**Calculated distance to the site's neighbours and change in volume per atom for point defects in crystals that contain germanium**

Using tblite with GFN1-xTB, we obtained the distance to the site's neighbours and change in volume per atom of 17 point defects in crystals that contain germanium, listed in the table below.

```
crystal    crystal structure                                                               defect  mean distance to neighbours (Å)  change in volume (%)
Si4GeSnC4               P3m1                                            P-doped, cell of 30 atoms                           2.2813                  3.39
Si3Ge2C                 P3m1                  16.7% Ga, +2.25% biaxial strain in the (0001) plane                           2.3206                  2.09
Si3Ge4Sn                  Cm                                                             16.7% Ga                           2.5270                  1.62
Si5GeSn2                 R3m                                                               20% Ga                           2.6652                  1.62
Si5Ge3                    Cm                                                             8.33% Bi                           2.6901                  1.39
Si3Ge                   P3m1                                           Ga-doped, cell of 36 atoms                           2.5164                  0.56
Si3Ge5C4                  Pm                                                               20% Ga                           2.1245                  0.39
Si2Ge3Sn                Imm2  Sb-doped, +2.4% biaxial strain in the (001) plane, cell of 30 atoms                           2.7186                  0.14
SiGe4                   R-3m                                           As-doped, cell of 30 atoms                           2.5529                 -0.07
Si2Ge7Sn                 R3m                                           As-doped, cell of 30 atoms                           2.5660                 -0.13
GeSn                    R-3m                                                              12.5% P                           2.5679                 -0.27
SiGe4Sn3               P-43m                                                              6.25% P                           2.5372                 -0.49
SiGe5Sn2                P3m1                                                                 5% P                           2.5570                 -0.61
SiGe3Sn4                P3m1                                           Ga-doped, cell of 32 atoms                           2.4965                 -0.89
Si4Ge9Sn3               P3m1                                                              8.33% B                           2.2125                 -2.47
Si2GeSn                P-4m2                                           Sb-doped, cell of 32 atoms                           2.7591                 -2.94
Si3Ge5Sn2                 C2                                                                20% C                           2.0762                -13.28
```

The change in volume per atom spans from -13.28 % for Si3Ge5Sn2 with 20% C to 3.39 % for P-doped Si4GeSnC4. Knowing the distance to the site's neighbours of a crystal here says little about its change in volume per atom.